Table of band gap and effective electron mass for crystals of space group C2

All 7 crystals of space group C2 in the table were run through VASP with PBE to obtain their band gap and effective electron mass.

| crystal | band gap (eV) | electron mass (mₑ) |
|---|---|---|
| LaYSi2O7 | 4.77 | 0.603 |
| NaLiC2 | 3.46 | 0.919 |
| Cs2BiAsO4 | 2.30 | 0.891 |
| Al3BiAs2O12 | 1.83 | 1.312 |
| Sc2Al2GaInN6 | 1.75 | 0.550 |
| SrCaAg4O4 | 1.41 | 0.950 |
| YScIn2N4 | 0.80 | 0.128 |

Al3BiAs2O12 has the largest effective electron mass of the set, 1.312 mₑ, while the smallest effective electron mass is that of YScIn2N4, 0.128 mₑ. For this set, band gap shows no obvious dependence on effective electron mass. Those that contain oxygen, 4 in number, average an effective electron mass of 0.939 mₑ. For the other crystals the mean is 0.532 mₑ. Compared with measured band gaps, those from PBE are usually smaller. Whether every crystal listed here can actually be made is not settled by calculations like these, and some are known only on paper.